**Computed mean nearest-neighbour distance and surface energy for films with (100) faces that contain copper**

The following table gives calculated values for 15 films with (100) faces that contain copper. The mean nearest-neighbour distance and surface energy were computed with MACE-MPA-0, and all runs were performed with MACE.

| crystal | crystal structure | film | mean nearest-neighbour distance (Å) | surface energy (J/m²) |
|---|---|---|---|---|
| CuAu2Pt3(100) | C2/m | 12.7 Å | 2.70 | 1.5 |
| LaGa3Cu(100) | I4mm | 6.4 Å | 2.64 | 1.0 |
| GdCuAs2(100) | P4/nmm | 3.9 Å | 2.57 | 0.8 |
| BaCuRuAs2(100) | I-4m2 | 6.2 Å | 2.55 | 0.7 |
| Cu2Pt(100) | I4/mmm | 6.9 Å | 2.52 | 1.7 |
| Al4CuRu(100) | I422 | 11.9 Å | 2.51 | 1.6 |
| Al2CuPt(100) | P2_1 | 14.2 Å | 2.50 | 1.5 |
| CoCu2(100) | C2/m | 12.2 Å | 2.49 | 1.8 |
| AlCu(100) | C2/m | 15.7 Å | 2.47 | 1.4 |
| Ni2Cu5(100) | C2/m | 7.9 Å | 2.47 | 1.8 |
| Cu2As(100) | P4/nmm | 3.8 Å | 2.46 | 0.6 |
| MgCuS2(100) | C2/m | 6.7 Å | 2.39 | 0.2 |
| VCoCu(100) | I4mm | 6.0 Å | 2.32 | 2.2 |
| Ba2CuO3(100) | Immm | 5.6 Å | 2.16 | 1.2 |
| MgCu2O3(100) | Pmmn | 6.1 Å | 1.90 | 0.9 |

For these crystals, mean nearest-neighbour distance and surface energy appear to vary independently of each other. The values of mean nearest-neighbour distance are bounded by those of CuAu2Pt3(100) and MgCu2O3(100), at 2.70 Å and 1.90 Å respectively. BaCuRuAs2(100) and Cu2Pt(100) show that a similar mean nearest-neighbour distance need not imply a similar surface energy: their mean nearest-neighbour distances are 2.55 Å and 2.52 Å, their surface energies 0.7 J/m² and 1.7 J/m².